## Survey of crystals of two elements: shear modulus and mean nearest-neighbour distance

Calculations with rev-vdW-DF2 in CP2K give the shear modulus and mean nearest-neighbour distance of the 9 crystals of two elements listed below.

| crystal | structure | shear modulus (GPa) | mean nearest-neighbour distance (Å) |
|---|---|---|---|
| LuIn3 | Cu3Au type | 24 | 3.238 |
| InSb | zinc blende | 17 | 2.875 |
| PbSe | C2/m | 13 | 2.865 |
| InAs | zinc blende | 24 | 2.680 |
| Zr2Si | R-3m | 35 | 2.625 |
| Ta2Si | antifluorite | 29 | 2.609 |
| GeSe | R-3m | 19 | 2.600 |
| GaAs | zinc blende | 38 | 2.492 |
| AlAs | zinc blende | 40 | 2.480 |

In general, the shear modulus is lower where the mean nearest-neighbour distance is larger, though not in every case. The tendency does not hold for LuIn3 and PbSe. The mean nearest-neighbour distance of LuIn3 is larger (3.238 Å against 2.865 Å), but its shear modulus is higher (24 GPa against 13 GPa).